### Computed formation energy and minimum direct gap of selected crystals that contain aluminium

In the table, calculated values of the formation energy and minimum direct gap are given for 14 crystals that contain aluminium. The calculations were performed with ABINIT at the PBEsol level.

| crystal | formation energy (eV/atom) | minimum direct gap (eV) |
|---|---|---|
| AlGaInSb3 (Cm) | -0.098 | 0.2 |
| AlIn5N6 (Cm) | -0.231 | 0.2 |
| AlInCu2Te4 (I-4) | -0.240 | 0.5 |
| Al2InBP4 (Pmm2) | -0.296 | 0.5 |
| AlInAsP (Pmn2_1) | -0.338 | 1.2 |
| Al2Ga3InN6 (Cm) | -0.786 | 1.7 |
| Al5Ga3N8 (Pm) | -1.178 | 3.2 |
| Al6AsN5 (P31m) | -1.184 | 2.8 |
| AlGa3O6 (Pm) | -2.113 | 2.3 |
| ZnAlGaO4 (Imma) | -2.282 | 3.2 |
| AlGaO3 (R-3c) | -2.428 | 3.0 |
| Al2PbO4 (Ama2) | -2.501 | 3.9 |
| Al2O3 (R-3) | -3.047 | 5.8 |
| HfTiAl4O10 (Amm2) | -3.163 | 3.3 |

Crystals with a larger minimum direct gap tend to have a lower formation energy. Al5Ga3N8 goes against this: its minimum direct gap is larger than that of AlGa3O6 (3.2 eV against 2.3 eV), yet its formation energy is higher (-1.178 eV/atom against -2.113 eV/atom). Averaged over the 6 crystals that contain indium, the minimum direct gap is 0.7 eV. For the remaining crystals, the average is 3.4 eV.